Elastic constant C12, volume per atom and longitudinal speed of sound of crystals that contain scandium

Take 9 crystals that contain scandium. Their elastic constant C12, volume per atom and longitudinal speed of sound were worked out with MACE-MPA-0 in MACE 0.3.16, and that is what the table shows.

```
crystal             C12 (GPa)  volume per atom (Å³)  longitudinal speed of sound (km/s)
ScAl2GaSe6 (R3)            51                22.035                               4.516
Sc10Si3Ge3 (P-62m)         42                20.037                               6.497
ScAlBi2O6 (P-6m2)         116                14.001                               5.238
BaSc2SnO6 (R3)             92                13.929                               6.187
Sc2AlInN4 (P-4m2)          90                13.791                               6.790
ScNi3 (Cu3Au type)        115                12.788                               5.873
ScCo3C (Pm-3m)            107                10.897                               6.219
YSc2Al2N5 (R-3m)          134                10.895                               8.924
ScNbSi2O8 (I-4m2)          72                10.836                               8.744
```

If you run down the column, YSc2Al2N5 has the highest longitudinal speed of sound at 8.924 km/s, and ScAl2GaSe6 has the lowest at 4.516 km/s. On the whole, the higher the longitudinal speed of sound, the smaller the volume per atom, as a rule rather than without fail. An exception is Sc10Si3Ge3: its longitudinal speed of sound is higher than that of ScNi3 (6.497 km/s against 5.873 km/s), yet its volume per atom is larger (20.037 Å³ against 12.788 Å³).